## Crystals of four elements: effective electron mass and minimum direct gap

I ran PBEsol calculations in FLEUR MaX-R8.1 for 10 crystals of four elements, and the table collects the resulting effective electron mass and minimum direct gap.

| crystal | electron mass (mₑ) | minimum direct gap (eV) |
|---|---|---|
| Al2InSbAs2 (Imm2) | 0.1 | 0.570 |
| Sr2ZrHfO6 (I4/m) | 0.7 | 3.886 |
| SiGeSn2O8 (Pmmm) | 0.2 | 1.118 |
| SiGeSn2O8 (P2/m) | 0.2 | 1.431 |
| Mg2HfTiO6 (Fm-3m) | 0.3 | 1.221 |
| Sr2HfSnO6 (I4/m) | 0.4 | 4.170 |
| ZrGe2SnO6 (Fm-3m) | 0.3 | 1.599 |
| ScAl2GaN4 (P2/m) | 0.3 | 1.780 |
| Li2LaBiS4 (C2/m) | 0.4 | 2.208 |
| ScGaCu2O4 (P-3m1) | 0.5 | 1.522 |

The effective electron mass and the minimum direct gap broadly move together here. A larger effective electron mass usually means a larger minimum direct gap, though not in every case. ScGaCu2O4 and ScAl2GaN4 are a case where the trend breaks. Although ScGaCu2O4 has the larger effective electron mass, at 0.5 mₑ versus 0.3 mₑ, its minimum direct gap is smaller, at 1.522 eV versus 1.780 eV.